**Table of Fermi velocity and lattice parameter c for crystals of the WC type**

Below are 13 crystals of the WC type. Their Fermi velocity and lattice parameter c were computed at the PBEsol level with Quantum ESPRESSO 7.5.

| crystal | mean Fermi velocity (×10⁵ m/s) | c (Å) |
|---|---|---|
| InAg | 11.2 | 4.56 |
| WN | 7.3 | 2.88 |
| InCu | 10.1 | 4.08 |
| VAl | 3.6 | 4.37 |
| WSi | 4.9 | 3.51 |
| FeCu | 3.8 | 4.22 |
| RhMo | 4.9 | 4.39 |
| MoGe | 4.2 | 3.58 |
| InNi | 5.2 | 3.92 |
| PbBi | 11.5 | 5.96 |
| InAu | 10.4 | 3.44 |
| ZrCu | 3.5 | 4.37 |
| CuRh | 2.7 | 4.25 |

The lattice parameter c ranges from 2.88 Å for WN to 5.96 Å for PbBi. So PbBi has the largest value, and WN has the smallest. Plotting the Fermi velocity against the lattice parameter c would give a scattered picture. In this table the two show no clear connection.